**Computed band gaps for crystals that contain calcium**

For 6 crystals that contain calcium, the band gaps were computed with PBE0 in the unnamed code, and the results appear in the table. The calculations started from structures that had already been relaxed with LDA. Unlike the other columns, the mean atomic mass required no calculation beyond the formula.

| crystal | band gap (eV) | mean atomic mass (u) |
|---|---|---|
| SrCaTi4Sn2O12 (I4/mmm) | 3.08 | 37.43 |
| SrCaTi4Pb2O12 (I4/mmm) | 4.00 | 46.28 |
| Ba2SrCaTi4O12 (I4/mmm) | 4.12 | 39.29 |
| Ca2TaBiO6 (I4/m) | 4.22 | 56.61 |
| BaCaHf2O6 (P4mm) | 5.90 | 63.04 |
| BaCaHf2O6 (I4mm) | 6.16 | 63.04 |

Broadly, the crystals with the higher mean atomic masses were also those with the larger band gaps. Not every pair followed this tendency. SrCaTi4Pb2O12 had the higher mean atomic mass (46.28 u against 39.29 u for Ba2SrCaTi4O12), yet its band gap was smaller: 4.00 eV against 4.12 eV. Averaged over the 3 crystals that contain titanium, the band gap came to 3.73 eV. For the others it was 5.43 eV. The largest band gap belonged to BaCaHf2O6 (I4mm) (6.16 eV), the smallest to SrCaTi4Sn2O12 (3.08 eV).